Surface energy and work function for a set of films with (001) faces

All values in the table below are results of calculations with PBE in CP2K. They give the surface energy and work function of 16 films with (001) faces.

| crystal | crystal structure | film | surface energy (J/m²) | work function (eV) |
|---|---|---|---|---|
| WB(001) | Cmcm | 7.8 Å | 3.50 | 4.67 |
| Ti2Zn(001) | I4/mmm | 10.7 Å | 2.35 | 3.57 |
| MoGe2(001) | Pnma | 8.5 Å | 2.12 | 4.06 |
| HfNi(001) | Cmcm | 4.1 Å | 1.96 | 4.11 |
| HfC(001) | rock salt | 6.9 Å | 1.94 | 3.95 |
| WSiGe(001) | Cmcm | 11.6 Å | 1.92 | 4.53 |
| NiPdSi2(001) | P2_1/m | 11.7 Å | 1.69 | 4.52 |
| Al9Ir2(001) | P2_1/c | 8.7 Å | 1.63 | 4.51 |
| Al2Ni(001) | Immm | 16.0 Å | 1.62 | 3.98 |
| AlPt(001) | P2_13 | 7.4 Å | 1.42 | 4.60 |
| AlNi(001) | Pmmn | 5.1 Å | 1.21 | 4.05 |
| Zn2As3I(001) | C2/c | 15.4 Å | 0.65 | 4.75 |
| ScSb(001) | rock salt | 8.8 Å | 0.56 | 4.34 |
| Sn(001) | I4_1/amd | 4.0 Å | 0.44 | 4.43 |
| CdNiSb4(001) | P2_1/c | 13.3 Å | 0.28 | 4.12 |
| GaHg(001) | P2_13 | 8.6 Å | 0.10 | 4.21 |

With respect to the work function, the extremes are Zn2As3I(001) at 4.75 eV and Ti2Zn(001) at 3.57 eV. Within this table, the surface energy and the work function show no clear relation.